Calculated shear modulus and formation energy of crystals that contain tungsten

The table lists the shear modulus and formation energy of 10 crystals that contain tungsten. The values were calculated with PET-OMAD-S in UPET. The mean atomic mass was not computed in the calculations. It is derived from the formula.

| crystal | shear modulus (GPa) | formation energy (eV/atom) | mean atomic mass (u) |
|---|---|---|---|
| WSiN2 (P3m1) | 136.1 | -0.699 | 60.0 |
| Ti2WSi2Ge4 (C2) | 104.4 | -0.415 | 69.6 |
| Hf2WMoSi8 (Cmm2) | 96.3 | -0.460 | 71.8 |
| VWC (I-4m2) | 92.7 | -0.214 | 82.3 |
| NbW2C3 (Immm) | 148.2 | -0.082 | 82.8 |
| WSiGe (Pm) | 153.2 | -0.216 | 94.9 |
| HfWC2 (P4/mmm) | 150.0 | -0.425 | 96.6 |
| W4SiGe7 (Imm2) | 142.1 | -0.076 | 106.0 |
| W2C (Pnnm) | 140.5 | -0.076 | 126.6 |
| NaW7 (P-4m2) | 92.7 | 0.630 | 163.7 |

These crystals show no clear trend in the mean atomic mass with the shear modulus.